**Calculated formation energy, volume per atom and Fermi velocity of crystals of two elements**

Calculations with PBEsol in GPAW gave the formation energy, volume per atom and Fermi velocity of 9 crystals of two elements, which are listed here.

| crystal | formation energy (eV/atom) | volume per atom (Å³) | mean Fermi velocity (×10⁵ m/s) |
|---|---|---|---|
| CoAg2 (fluorite) | 0.78 | 17.2 | 1.63 |
| MnCo (Cmmm) | 0.15 | 10.8 | 2.56 |
| AlRu3 (Immm) | -0.11 | 13.4 | 3.22 |
| TiPt (Pmma) | -0.93 | 15.1 | 3.41 |
| TiW3 (Cmmm) | -0.04 | 15.7 | 4.72 |
| Al3Ni (C2/m) | -0.22 | 14.0 | 6.59 |
| Cu3Pd (Cu3Au type) | -0.10 | 12.3 | 6.94 |
| LiZn (R-3m) | -0.08 | 14.4 | 9.71 |
| Cu3Sn (Fm-3m) | 0.03 | 13.9 | 12.42 |

Of the crystals listed, CoAg2 has the largest volume per atom (17.2 Å³) and MnCo the smallest volume per atom (10.8 Å³). The Fermi velocity varies without clear dependence on the volume per atom in this table. Al3Ni and Cu3Sn match closely in volume per atom (14.0 Å³, 13.9 Å³) but not in Fermi velocity (6.59 ×10⁵ m/s, 12.42 ×10⁵ m/s).